### Computed minimum direct gaps for crystals that contain sulfur

For 9 crystals that contain sulfur, the minimum direct gaps have been calculated with PBE+D3(BJ), using GPAW with local orbitals. The results are collected in the table below. The mean atomic mass is given by the composition and is therefore independent of the calculations reported here.

| crystal | minimum direct gap (eV) | mean atomic mass (u) |
|---|---|---|
| SiSeS (P3m1) | 1.53 | 46.4 |
| In2SeS (P3m1) | 0.49 | 85.2 |
| AlInS3 (Cm) | 1.93 | 47.6 |
| GeSnS4 (P2/m) | 1.10 | 53.3 |
| Sn2SeS3 (Pmc2_1) | 0.83 | 68.8 |
| SnSeS (C2/m) | 0.97 | 76.6 |
| Bi2Sb2Te2SeS3 (Pm) | 0.78 | 109.2 |
| SnS2 (CdI2 type) | 1.59 | 60.9 |
| Ga4Se3S (P3m1) | 0.90 | 68.5 |

The minimum direct gap ranges from 0.49 eV for In2SeS to 1.93 eV for AlInS3. Crystals with a higher mean atomic mass tend to have a smaller minimum direct gap, although the relation is not strict. This does not hold for AlInS3 and SiSeS. The mean atomic mass is 47.6 u for AlInS3 and 46.4 u for SiSeS, while the minimum direct gap is 1.93 eV and 1.53 eV, so the minimum direct gap of AlInS3 is larger. Taking separately the 6 crystals that contain selenium, one obtains a mean minimum direct gap of 0.92 eV. The other crystals give a mean of 1.54 eV.